### Density, formation energy and mean nearest-neighbour distance of crystals that contain hafnium

Listed are 11 crystals that contain hafnium with their density, formation energy and mean nearest-neighbour distance, as calculated with MACE-MPA-0 in MACE. The mean atomic mass is derived from the formula rather than computed.

```
crystal     structure  density (g/cm³)  formation energy (eV/atom)  mean nearest-neighbour distance (Å)  mean atomic mass (u)
Hf3Si3N8           Pm            6.598                     -1.2251                                1.823                  52.3
HfTa7C5           R3m           14.526                     -0.6365                                2.186                 115.8
HfTi3C2N2        Pmmm            7.421                     -1.3646                                2.157                  46.8
HfGe2SnO8        P2/m            7.072                     -2.2176                                1.952                  47.5
HfGeO4           Amm2            3.735                     -2.6279                                1.803                  52.5
ZrHfSiO6         P3m1            7.195                     -2.9612                                2.010                  43.8
ZrHfNb2O8        C2/m            6.370                     -3.0435                                2.083                  48.6
HfTiO4         Pmn2_1            4.178                     -3.4101                                1.906                  48.4
HfIrRu2O8        Pmmm            8.407                     -1.6370                                2.012                  58.4
Ca2Hf3PbO9     P4/mmm            7.654                     -3.1739                                2.217                  64.5
KScHf2O6       P4/mmm            6.611                     -3.1118                                2.184                  53.7
```

In most cases, the density increases as the mean nearest-neighbour distance does. The trend does not hold for ZrHfNb2O8 and HfGe2SnO8. With 2.083 Å against 1.952 Å, the mean nearest-neighbour distance of ZrHfNb2O8 is larger, while its density, 6.370 g/cm³ against 7.072 g/cm³, is lower.

The mean nearest-neighbour distance is larger for KScHf2O6 (2.184 Å) than for HfIrRu2O8 (2.012 Å), but the density is lower for KScHf2O6 (6.611 g/cm³) than for HfIrRu2O8 (8.407 g/cm³), so this pair is another exception. HfTa7C5 and KScHf2O6 match closely in mean nearest-neighbour distance, at 2.186 Å and 2.184 Å, while their density values, 14.526 g/cm³ and 6.611 g/cm³, are clearly apart. Separating the 8 crystals that contain oxygen gives a mean density of 6.403 g/cm³ for them and 9.515 g/cm³ for the rest.